# Crystals of space group P4/mmm: density and mean nearest-neighbour distance

LAMMPS calculations at the MEAM level gave the density and mean nearest-neighbour distance of the 12 crystals of space group P4/mmm listed here. No calculation enters the mean atomic mass, which follows from the formula.

```
crystal   mean atomic mass (u)  density (g/cm³)  mean nearest-neighbour distance (Å)
FePt3                    160.3           18.743                               2.7181
NiPt                     126.9           16.215                               2.6216
CoPt                     127.0           15.623                               2.6648
CoPd                      82.7           10.627                               2.6310
Ti3Pd5                    84.5            9.209                               2.6944
CoNi                      58.8            8.867                               2.4971
MnFe2Co9                  58.1            8.555                               2.5072
MnFe2Ni9                  57.9            8.546                               2.5078
FeCo3                     58.2            8.541                               2.4877
MnNi3                     57.8            8.487                               2.4960
Mn6FeNi7                  56.9            8.068                               2.4813
MnFe3Co2                  56.7            8.014                               2.4748
```

Where the density is higher, the mean nearest-neighbour distance is mostly larger as well. NiPt runs against this: its density is higher than that of Ti3Pd5 (16.215 g/cm³ against 9.209 g/cm³), but its mean nearest-neighbour distance is smaller (2.6216 Å against 2.6944 Å). Likewise, CoNi has a higher density than MnFe2Ni9 (8.867 g/cm³ against 8.546 g/cm³), while its mean nearest-neighbour distance is smaller: 2.4971 Å against 2.5078 Å.